Elemental crystals: computed elastic constant C12, melting point and Poisson's ratio

For 7 elemental crystals, the elastic constant C12, melting point and Poisson's ratio were obtained from PBEsol calculations carried out in VASP 6.6.1, and the results are compiled below. A machine-learned potential gave a first melting point, which was then corrected to PBEsol.

| crystal | C12 (GPa) | melting point (K) | Poisson's ratio |
|---|---|---|---|
| Ir (fcc) | 262.36 | 2578.97 | 0.24 |
| Pd (fcc) | 185.42 | 1774.14 | 0.38 |
| Mo (bcc) | 174.06 | 2788.05 | 0.31 |
| Cu (fcc) | 145.54 | 1413.62 | 0.34 |
| Si (I4_1/amd) | 113.17 | 792.19 | 0.30 |
| Ag (fcc) | 106.09 | 1192.85 | 0.37 |
| Zn (hcp) | 62.55 | 673.59 | 0.34 |

As a general tendency, crystals whose elastic constant C12 is higher also have a higher melting point. One counterexample is found in Ir, whose elastic constant C12 is higher than that of Mo (262.36 GPa against 174.06 GPa) while its melting point is lower (2578.97 K against 2788.05 K).